## Calculated band gaps of crystals of space group Imm2 that contain oxygen

Listed here are 9 crystals of space group Imm2 that contain oxygen with their band gaps. The values were calculated with LDA, using GPAW. Before these calculations, the structures were relaxed with PBEsol. The column of mean atomic mass is fixed by the formula of each crystal and is not a computed result.

| crystal | mean atomic mass (u) | band gap (eV) |
|---|---|---|
| Hf2Pb4Sb2O13 | 77.97 | 1.38 |
| Sn2Pb4Sb2O13 | 72.27 | 1.19 |
| ZrHfSnPbO6 | 69.16 | 1.51 |
| BaSrCuO3 | 56.08 | 0.00 |
| BaHfAl2O6 | 46.58 | 3.73 |
| ZrAl2PbO6 | 44.84 | 2.26 |
| SrHfAl2O6 | 41.61 | 3.94 |
| ZrHfTi2O8 | 41.12 | 2.32 |
| CaHfAl2O6 | 36.85 | 4.07 |

The band gap is largest for CaHfAl2O6 and smallest for BaSrCuO3, the two values being 4.07 eV and 0.00 eV. On the whole, the mean atomic mass is lower where the band gap is larger. The tendency does not hold for Hf2Pb4Sb2O13 and BaSrCuO3. With a band gap of 1.38 eV, Hf2Pb4Sb2O13 exceeds BaSrCuO3 (0.00 eV), while its mean atomic mass of 77.97 u is higher than the 56.08 u of BaSrCuO3.

It should be borne in mind that calculations of this sort cannot establish whether all of these crystals can be made. Some exist only on paper.